### Comparing crystals of space group I-42m by minimum direct gap and volume per atom

The following table holds results for 19 crystals of space group I-42m, namely their minimum direct gap and volume per atom. These were computed with r2SCAN in VASP 6.6.1.

| crystal | minimum direct gap (eV) | volume per atom (Å³) |
|---|---|---|
| TiAl2PbO6 | 1.5 | 10.1 |
| HfAl2PbO6 | 3.7 | 10.3 |
| SrAl2SnO6 | 1.4 | 10.3 |
| ZrAl2PbO6 | 3.1 | 10.3 |
| GaAl3N4 | 4.0 | 10.7 |
| CaLi2GeO4 | 5.2 | 10.8 |
| HfSn3O8 | 2.7 | 11.3 |
| K3NbO8 | 3.5 | 15.0 |
| Rb3NbO8 | 3.5 | 16.7 |
| NbCu3S4 | 0.7 | 18.7 |
| LiCu2SbS4 | 0.4 | 20.1 |
| HfBeAg2S4 | 2.3 | 21.2 |
| Ga3AlAs4 | 1.3 | 22.8 |
| Ga4SbAs2P | 0.9 | 23.5 |
| Cu2HgCl4 | 0.2 | 24.0 |
| Cu2HgBr4 | 0.3 | 27.6 |
| AlInTl2Se4 | 1.0 | 27.8 |
| CdCu2GeTe4 | 0.2 | 28.7 |
| Al3GaSb4 | 1.3 | 29.4 |

A steady rise in the minimum direct gap is seen in the series TiAl2PbO6 1.5 eV, ZrAl2PbO6 3.1 eV, HfAl2PbO6 3.7 eV, where one element is replaced by the next one down its group. Across most of the table, the crystals with a larger volume per atom are the ones with a smaller minimum direct gap. This does not hold for Rb3NbO8 and SrAl2SnO6. Although Rb3NbO8 has the larger volume per atom of the two (16.7 Å³ against 10.3 Å³), its minimum direct gap is larger, at 3.5 eV against 1.4 eV. For TiAl2PbO6 the volume per atom is 10.1 Å³, and for HfAl2PbO6 it is 10.3 Å³, which is almost the same. The minimum direct gap, on the other hand, is 1.5 eV for TiAl2PbO6 and 3.7 eV for HfAl2PbO6.